**Calculated bulk modulus and shear modulus for crystals of two elements**

Below you find the bulk modulus and shear modulus for 11 crystals of two elements. The numbers are calculated values. We used PET-OMAD-S in UPET.

```
crystal	bulk modulus (GPa)	shear modulus (GPa)
KSb2 (cubic Laves)	36	17.3
Si3Ge5 (P-43m)	72	44.6
Cu3Se2 (P4mm)	79	23.1
TaW3 (R-3m)	264	99.0
Bi4Se3 (R-3m)	40	16.8
MnFe (P4/mmm)	280	154.7
ZnBe5 (P6/mmm)	105	88.0
AlSb (rock salt)	59	19.3
ScN (NiAs type)	192	131.4
PtSi (zinc blende)	132	7.2
WMo (P4/mmm)	278	106.1
```

Crystals with a higher bulk modulus tend to have a higher shear modulus as well. The tendency does not always hold. For PtSi the bulk modulus is 132 GPa, for Si3Ge5 it is 72 GPa. The shear modulus of PtSi is 7.2 GPa, which is lower than the 44.6 GPa of Si3Ge5.